Crystals that contain boron: mean nearest-neighbour distance and longitudinal speed of sound

This table covers 9 crystals that contain boron. It shows mean nearest-neighbour distance and longitudinal speed of sound. Each value is an r2SCAN result from the unnamed code.

```
crystal,structure,mean nearest-neighbour distance (Å),longitudinal speed of sound (km/s)
ZrNbB4,P6/mmm,2.037,9.4
BaB6,Pm-3m,1.954,8.8
MoB,I4_1/amd,2.089,8.5
Al2B4Sb2AsP3,Cm,2.128,7.2
ThWB4,Cmmm,2.060,6.7
Sc2AlBP4,Cm,2.229,6.5
WB,I4_1/amd,2.102,6.5
Co2B,antifluorite,2.087,6.5
TaB,rock salt,2.292,6.1
```

The highest longitudinal speed of sound belongs to ZrNbB4 (9.4 km/s). The lowest longitudinal speed of sound belongs to TaB (6.1 km/s). Look at longitudinal speed of sound and mean nearest-neighbour distance side by side. A higher longitudinal speed of sound usually comes with a smaller mean nearest-neighbour distance. One exception is Al2B4Sb2AsP3 compared with Co2B. The longitudinal speed of sound of Al2B4Sb2AsP3 is higher (7.2 km/s against 6.5 km/s). Its mean nearest-neighbour distance, 2.128 Å, is still larger than the 2.087 Å of Co2B.